The table lists volume per atom and formation energy for 8 crystals that contain tungsten, calculated with TM in VASP. The mean atomic mass derives from the composition alone and was not part of the calculations.

```
crystal          volume per atom (Å³)  formation energy (eV/atom)  mean atomic mass (u)
PtW (Pmma)                     15.152                     -0.2247                189.46
IrRuWMo (Pmmm)                 14.697                     -0.1258                143.27
Ag12W (Im-3)                   17.368                      0.3616                113.71
Ta3WC4 (Pm-3m)                 10.839                     -0.4789                 96.84
WMoN2 (P-6m2)                  10.191                     -0.2869                 76.95
IrW3O8 (Immm)                  11.285                     -1.5652                 72.64
Cr3W2N5 (P-6m2)                 9.011                     -0.3816                 59.37
Al12W (Im-3)                   16.192                     -0.0558                 39.05
```

The highest formation energy in the table belongs to Ag12W (0.3616 eV/atom), the lowest formation energy to IrW3O8 (-1.5652 eV/atom). Crystals with a higher formation energy tend to have a larger volume per atom. An exception is WMoN2: its formation energy is higher than that of IrW3O8 (-0.2869 eV/atom against -1.5652 eV/atom), but its volume per atom is smaller (10.191 Å³ against 11.285 Å³).